The table below collects the calculated lattice parameter a, density and band gap of 6 crystals of space group I-4, obtained with vdW-DF3-opt1 in Quantum ESPRESSO. Only the mean atomic mass was not calculated, since it follows directly from the formula. Not all of these crystals are necessarily makeable, and calculations of this kind do not settle the question. Some exist only on paper.

| crystal | a (Å) | density (g/cm³) | band gap (eV) | mean atomic mass (u) |
|---|---|---|---|---|
| LiAgB2S4 | 5.39 | 3.589 | 1.98 | 33 |
| Ga4SiGeSe2 | 5.69 | 4.784 | 0.58 | 67 |
| LiAgB2O4 | 4.49 | 4.913 | 2.63 | 25 |
| LiAgB2Se4 | 5.66 | 5.201 | 1.93 | 57 |
| LiAgB2Te4 | 6.06 | 5.756 | 1.50 | 81 |
| CdAgAuSiSe4 | 5.85 | 6.261 | 0.00 | 95 |

In general, a larger band gap goes with a lower mean atomic mass, though not in every case. For LiAgB2Te4, the band gap of 1.50 eV exceeds the 0.58 eV of Ga4SiGeSe2, yet its mean atomic mass is higher, 81 u against 67 u, contrary to the trend.

Between CdAgAuSiSe4 and LiAgB2O4 lies the full spread in band gap, from 0.00 eV to 2.63 eV. The 3 crystals that contain selenium have a mean band gap of 0.84 eV, the others one of 2.04 eV.